The volume per atom, formation energy and density in this table belong to 13 crystals of space group C2 and result from calculations with PET-OMat-S in UPET 0.3.1. You do not need a calculation for the mean atomic mass, since the formula already gives it.

```
crystal     volume per atom (Å³)  formation energy (eV/atom)  mean atomic mass (u)  density (g/cm³)
YSc3Al2N6                  11.17                     -1.5484                  30.1              4.5
Hf3Si3N8                   11.86                     -1.2488                  52.3              7.3
YSc2B3N6                   13.34                     -1.0868                  24.6              3.1
YSc2Ga3N6                  11.30                     -0.8969                  39.3              5.8
MgGa2Se2S2                 24.58                     -0.8414                  55.1              3.7
Zn4Te2SeS                  25.59                     -0.5797                  78.5              5.1
Al7As4P3                   22.33                     -0.5414                  41.5              3.1
Al8Ni2PtRu                 15.61                     -0.5106                  52.4              5.6
Cd2Cu3AgI8                 35.62                     -0.4751                 109.9              5.1
Al2In5N7                   14.30                     -0.3570                  51.9              6.0
ZnHg2Te3                   31.77                     -0.1896                 141.6              7.4
Zn2Sn2As3P                 25.51                     -0.1880                  78.0              5.1
Cu3Au7                     16.35                      0.0018                 156.9             15.9
```

Cd2Cu3AgI8 has the largest volume per atom in the table, 35.62 Å³, and YSc3Al2N6 has the smallest, 11.17 Å³. You can see a tendency for the volume per atom to be larger where the mean atomic mass is higher. Cu3Au7 does not fit this tendency: its mean atomic mass is higher than that of Zn4Te2SeS (156.9 u against 78.5 u), yet its volume per atom is smaller, 16.35 Å³ against 25.59 Å³.